For 15 crystals of space group P2_1/m, the band gaps given below were obtained from LDA calculations performed with Quantum ESPRESSO. These calculations were performed on structures relaxed earlier with PBE+D3(BJ). The mean atomic mass is not a calculated quantity but follows directly from the chemical formula.

\begin{tabular}{lrr}
\hline
crystal & mean atomic mass (u) & band gap (eV) \\
\hline
NaHO & 13 & 3.2 \\
SbAsO4 & 43 & 3.0 \\
RbHO & 34 & 3.0 \\
Nb2O5 & 38 & 2.6 \\
HfS3 & 69 & 0.9 \\
ZrS3 & 47 & 0.9 \\
W2Se3S & 106 & 0.8 \\
Sn2SeS3 & 69 & 0.7 \\
Mo2SeS3 & 61 & 0.6 \\
CdSnO2 & 66 & 0.5 \\
In4O3 & 72 & 0.0 \\
Hf2TeSe3 & 120 & 0.0 \\
NbWTe4 & 131 & 0.0 \\
MoTe2 & 117 & 0.0 \\
WMoTe4 & 132 & 0.0 \\
\hline
\end{tabular}

For most of the crystals, a larger band gap goes together with a lower mean atomic mass. An exception is W2Se3S: its band gap (0.8 eV) is larger than that of CdSnO2 (0.5 eV), yet its mean atomic mass (106 u) is higher than that of CdSnO2 (66 u). HfS3 and Mo2SeS3 likewise do not follow the tendency. With 0.9 eV, the band gap of HfS3 is larger than the 0.6 eV of Mo2SeS3, but its mean atomic mass (69 u) is higher than that of Mo2SeS3 (61 u).